For 10 crystals of space group Pmm2 that contain carbon, we calculated bulk modulus, longitudinal speed of sound and minimum optical phonon frequency with PET-OMat-S as implemented in UPET, and the results are collected below.

| crystal | bulk modulus (GPa) | longitudinal speed of sound (km/s) | min. optical phonon at Γ (cm⁻¹) |
|---|---|---|---|
| VWC2 | 337 | 7.5 | 215 |
| TaWCN | 362 | 6.8 | 171 |
| TiTaCN | 244 | 6.6 | 145 |
| WMoSiC | 242 | 6.1 | 131 |
| Zr3HfC2N2 | 231 | 7.2 | 121 |
| TiWSiC | 191 | 5.9 | 116 |
| TaWSiC | 224 | 5.4 | 107 |
| MoGeSnC | 90 | 4.3 | 60 |
| GeSnPbC | 51 | 3.3 | 56 |
| Si3Sn4C | 62 | 4.7 | 38 |

On the whole, the bulk modulus follows the minimum optical phonon frequency: a crystal with a higher minimum optical phonon frequency usually has a higher bulk modulus. The tendency does not hold for VWC2 and TaWCN. The minimum optical phonon frequency is 215 cm⁻¹ for VWC2 and 171 cm⁻¹ for TaWCN, while the bulk modulus is 337 GPa and 362 GPa respectively, so the bulk modulus of VWC2 is lower.